Calculated work function and density of states near the Fermi level of films with (110) faces

For 13 films with (110) faces, the work function and density of states near the Fermi level were calculated with PBEsol using GPAW. The results are given in the table below.

```
crystal           crystal structure                     film  work function (eV)  DOS within 0.2 eV of the Fermi level (states/eV per atom)
FeNi5(110)                     Pmmm                    6.0 Å                 5.1                                                        1.4
Nb2CuRh(110)                      –   8 Å, Cu at the surface                 4.1                                                        1.1
MgSc6Zn2Al3(110)                  –   7 Å, Zn at the surface                 3.9                                                        0.9
W2Mo3(110)                     C2/m                   12.6 Å                 4.4                                                        0.8
ScTaAlGa(110)                  Pmm2                    9.4 Å                 4.4                                                        0.8
Zr3AlSi2(110)                     –  10 Å, Al at the surface                 4.1                                                        0.7
Ta2AlGa(110)                   Pmmm                    7.0 Å                 4.7                                                        0.6
ScVSi4(110)                    F222                    4.1 Å                 3.8                                                        0.6
InTe(110)                         –  13 Å, In at the surface                 4.4                                                        0.5
CoNiB2(110)                    Amm2                    6.2 Å                 5.4                                                        0.5
Li2TlCd(110)                  F-43m                    7.1 Å                 4.0                                                        0.4
K2AuHg3(110)                      –   9 Å, Au at the surface                 3.2                                                        0.4
AlIr(110)                 CsCl type                   12.7 Å                 5.1                                                        0.3
```

The density of states near the Fermi level was highest for FeNi5(110) (1.4 states/eV per atom) and lowest for AlIr(110) (0.3 states/eV per atom). A comparison of the work function with the density of states near the Fermi level revealed no systematic connection for these crystals.